# Volume per atom, density and band gap of crystals that contain oxygen

The table below lists the volume per atom, density and band gap of 11 crystals that contain oxygen, which I calculated with PBE+D3(BJ) in GPAW.

| crystal | structure | volume per atom (Å³) | density (g/cm³) | band gap (eV) |
|---|---|---|---|---|
| Bi2S2O | P4/nmm | 21.564 | 7.671 | 0.85 |
| SbBrO | P4/nmm | 19.855 | 6.068 | 1.52 |
| MgSnO2 | I4mm | 16.973 | 4.281 | 1.89 |
| CuO | P6_3/mmc | 12.556 | 5.260 | 0.00 |
| ZnO | zinc blende | 12.053 | 5.606 | 0.66 |
| MgZnO2 | Pmma | 11.289 | 4.475 | 1.57 |
| TiAlO3 | P3m1 | 10.769 | 3.788 | 0.00 |
| Li3GaIn2O6 | C2/m | 10.295 | 5.594 | 2.68 |
| Li3AlGaInO6 | Cm | 9.403 | 4.832 | 3.33 |
| AlGaO3 | R-3 | 9.385 | 5.121 | 3.80 |
| Li3Al2GaO6 | C2/m | 8.420 | 3.953 | 5.01 |

The volume per atom and the band gap tended to move in opposite directions: where the volume per atom was larger, the band gap was mostly smaller. MgSnO2 and TiAlO3 did not fit this. The volume per atom of MgSnO2 was larger (16.973 Å³ against 10.769 Å³), but its band gap was larger, 1.89 eV against 0.00 eV. The smallest volume per atom belonged to Li3Al2GaO6 (8.420 Å³) and the largest volume per atom to Bi2S2O (21.564 Å³). Taking only the 4 crystals that contain gallium, I got a mean volume per atom of 9.376 Å³. The others gave a mean of 15.008 Å³.